## Band gap and mean nearest-neighbour distance of crystals that contain arsenic

The table below covers 15 crystals that contain arsenic and gives the band gap and mean nearest-neighbour distance of each. r2SCAN calculations in VASP supply every value.

<table>
<tr><th>crystal</th><th>structure</th><th>band gap (eV)</th><th>mean nearest-neighbour distance (Å)</th></tr>
<tr><td>Ga3SbAs2</td><td>I-4m2</td><td>0.42</td><td>2.50</td></tr>
<tr><td>Al3Ga4As7</td><td>Cm</td><td>1.58</td><td>2.45</td></tr>
<tr><td>Nb2GeAs</td><td>P6_3/mmc</td><td>0.00</td><td>2.59</td></tr>
<tr><td>ZrPtAs2Cl2</td><td>P2/m</td><td>0.00</td><td>2.49</td></tr>
<tr><td>AlIn2As3</td><td>Imm2</td><td>0.81</td><td>2.52</td></tr>
<tr><td>Zn2Ge2SbAsP2</td><td>P1</td><td>0.80</td><td>2.40</td></tr>
<tr><td>Zn2GeSnAs4</td><td>Aem2</td><td>0.00</td><td>2.45</td></tr>
<tr><td>BiSb2As5Te6</td><td>Pm</td><td>0.00</td><td>2.77</td></tr>
<tr><td>Al2SbAs</td><td>P-6m2</td><td>0.00</td><td>2.70</td></tr>
<tr><td>GaIn4Sb4As</td><td>Imm2</td><td>0.00</td><td>2.71</td></tr>
<tr><td>Al3As2N</td><td>Cmc2_1</td><td>1.98</td><td>2.10</td></tr>
<tr><td>Al5BAs6</td><td>P3m1</td><td>0.46</td><td>2.36</td></tr>
<tr><td>BaAs2</td><td>P6/mmm</td><td>0.00</td><td>2.96</td></tr>
<tr><td>Al5GaAs2P4</td><td>Cm</td><td>1.92</td><td>2.38</td></tr>
<tr><td>GaIn3AsP3</td><td>Amm2</td><td>0.83</td><td>2.47</td></tr>
</table>

As a rule, though not without exceptions, the mean nearest-neighbour distance is smaller where the band gap is larger. AlIn2As3 breaks the pattern relative to Zn2GeSnAs4. Its band gap is larger (0.81 eV against 0.00 eV), while its mean nearest-neighbour distance is larger (2.52 Å against 2.45 Å). Averaged over the 6 crystals that contain aluminium, the band gap comes to 1.12 eV. The other crystals give a mean of 0.23 eV.